Calculations with revPBE+D3(BJ), performed in SIESTA 5.4.2, provide the formation energy, volume per atom and density of the 12 crystals that contain oxygen shown below. As a quantity determined by the formula, the mean atomic mass is not among the calculated results.

| crystal | structure | formation energy (eV/atom) | volume per atom (Å³) | density (g/cm³) | mean atomic mass (u) |
|---|---|---|---|---|---|
| ZnAu2O4 | I4_1/amd | −0.1917 | 13.994 | 8.87 | 75 |
| ZnCu2O4 | I4_1/amd | −0.5435 | 10.863 | 5.60 | 37 |
| RbClO3 | R3m | −0.7713 | 17.912 | 3.13 | 34 |
| RbCuO | I4/mmm | −0.8703 | 21.398 | 4.27 | 55 |
| RbIO3 | R3m | −0.9237 | 19.413 | 4.45 | 52 |
| Cs2IBrO6 | Cm | −0.9786 | 20.502 | 4.61 | 57 |
| In2O3 | R-3c | −1.5753 | 13.289 | 6.94 | 56 |
| Ga2O3 | C2/m | −1.8369 | 10.883 | 5.72 | 37 |
| AlIn3O6 | R3 | −1.8907 | 11.877 | 6.54 | 47 |
| AlInO3 | R3c | −2.2686 | 10.234 | 6.16 | 38 |
| Al3InO6 | R3 | −2.6043 | 9.516 | 5.09 | 29 |
| Al2O3 | R-3c | −3.0221 | 8.521 | 3.97 | 20 |

In most cases, a crystal with a larger volume per atom than another also has the higher mean atomic mass of the two. Compared with AlIn3O6, RbClO3 has a larger volume per atom (17.912 Å³ versus 11.877 Å³) but a lower mean atomic mass (34 u versus 47 u), contrary to the general pattern.

Taken as a group, the 3 crystals that contain rubidium average 19.574 Å³ in volume per atom. The others average 12.187 Å³. Values of the volume per atom extend from 21.398 Å³ in the case of RbCuO to 8.521 Å³ in the case of Al2O3.